**Computed band gaps for crystals that contain gallium**

Listed below are the band gaps of 8 crystals that contain gallium, as calculated with PBE in GPAW 26.7.0. It should be kept in mind that the mean atomic mass follows from the formula and is not a calculated result.

| crystal | structure | band gap (eV) | mean atomic mass (u) |
|---|---|---|---|
| Ga3Ge2BiSe8 | C222 | 0.00 | 85.4 |
| Ga2InAs3 | Cm | 0.00 | 79.8 |
| GaFe3 | Cu3Au type | 0.00 | 59.3 |
| MgCr6Al2GaAs3 | P-6m2 | 0.00 | 52.7 |
| Al2GaP3 | P3m1 | 1.65 | 36.1 |
| AlGa3O6 | R3 | 2.90 | 33.2 |
| GaAlN2 | P4/mmm | 0.97 | 31.2 |
| Al3GaB2N6 | P3m1 | 3.56 | 21.4 |

An inverse relation between band gap and mean atomic mass is seen: the crystals with a larger band gap mostly show a lower mean atomic mass. An exception to this tendency is provided by Al2GaP3 and GaAlN2: Al2GaP3 has the larger band gap of the two (1.65 eV against 0.97 eV), yet its mean atomic mass (36.1 u) is higher than that of GaAlN2 (31.2 u).